The electron affinity, ionisation energy, surface energy and mean nearest-neighbour distance of films that contain lead

None of the values in this table are measured. The electron affinity, ionisation energy, surface energy and mean nearest-neighbour distance of these 11 films that contain lead come from r2SCAN calculations carried out in VASP.

```
crystal	crystal structure	film	electron affinity (eV)	ionisation energy (eV)	surface energy (J/m²)	mean nearest-neighbour distance (Å)
SnPbTe2(110)	P4/mmm	6.4 Å	3.29	4.30	0.14	2.9457
Pb2SeS(110)	P4/mmm	12.0 Å	3.07	4.61	0.19	2.7715
SnPb4TeS4(11-20)	R3m	4.2 Å	3.09	4.69	0.18	2.7243
MgPb3S4(10-10)	R-3m	5.8 Å	4.37	4.86	0.46	2.5854
PbTe(110)	rock salt	9.1 Å	3.72	4.93	0.27	3.0601
CdPb4Te4S(11-20)	R3m	8.8 Å	3.65	4.97	0.21	2.8958
PbSnS2(010)	Amm2	10.2 Å	3.80	4.98	0.37	2.5850
CdPbSeS(11-20)	P3m1	8.1 Å	3.84	5.59	0.33	2.6306
PbSO3(010)	P2_1/m	10.8 Å	2.85	6.35	0.41	1.7174
PbO2(001)	rutile	8.5 Å	6.59	6.76	1.37	2.1015
PbF2(001)	P4_12_12	8.0 Å	1.77	6.77	0.32	2.2557
```

Compare mean nearest-neighbour distance and ionisation energy and you find that the larger the mean nearest-neighbour distance, the lower the ionisation energy, in most but not all cases. A counterexample is PbTe(110), which has a larger mean nearest-neighbour distance than Pb2SeS(110) (3.0601 Å against 2.7715 Å) and still an ionisation energy that is higher (4.93 eV against 4.61 eV).

Another pair that goes against the trend is CdPb4Te4S(11-20) and SnPb4TeS4(11-20). The mean nearest-neighbour distance of CdPb4Te4S(11-20) is larger, 2.8958 Å versus 2.7243 Å, but its ionisation energy of 4.97 eV is higher than the 4.69 eV of SnPb4TeS4(11-20). If we sort the table by ionisation energy, PbF2(001) comes out on top with 6.77 eV and SnPbTe2(110) at the bottom with 4.30 eV. The 4 crystals that contain tellurium have a mean ionisation energy of 4.72 eV. For the others the mean is 5.70 eV.